## Debye temperature, elastic constant C44 and bulk modulus across crystals of four elements

Using VASP at the PBEsol level, we have calculated the Debye temperature, elastic constant C44 and bulk modulus of 10 crystals of four elements, and the table below sets them side by side.

| crystal | structure | elastic Debye temperature (K) | C44 (GPa) | bulk modulus (GPa) |
|---|---|---|---|---|
| AlIn3Sb3As | R3m | 215 | 18.0 | 47 |
| Mg2HgTe2Se | I-4m2 | 170 | 19.0 | 41 |
| ZnBeCdTe3 | P3m1 | 216 | 19.2 | 49 |
| Cd2HgSe2S | I-4m2 | 175 | 22.5 | 55 |
| TiPbBi2O6 | R3 | 196 | 23.1 | 86 |
| CdPbSeS | R3m | 215 | 30.9 | 67 |
| Mg2ZnCdSe4 | R-3m | 295 | 31.7 | 70 |
| Zn2AlAgS4 | I-42m | 321 | 38.0 | 77 |
| Sr2HfSnO6 | P4/m | 515 | 93.2 | 161 |
| AlB2PN2 | I-4m2 | 1126 | 199.4 | 217 |

- The table suggests that the elastic constant C44 generally follows the bulk modulus: crystals whose bulk modulus is higher mostly have an elastic constant C44 that is higher too.
- The tendency does not hold for TiPbBi2O6 and Mg2ZnCdSe4. With a higher bulk modulus (86 GPa against 70 GPa), TiPbBi2O6 still has a lower elastic constant C44 (23.1 GPa against 31.7 GPa).
- Of the crystals in the table, AlB2PN2 has the highest bulk modulus, 217 GPa, and Mg2HgTe2Se the lowest, 41 GPa.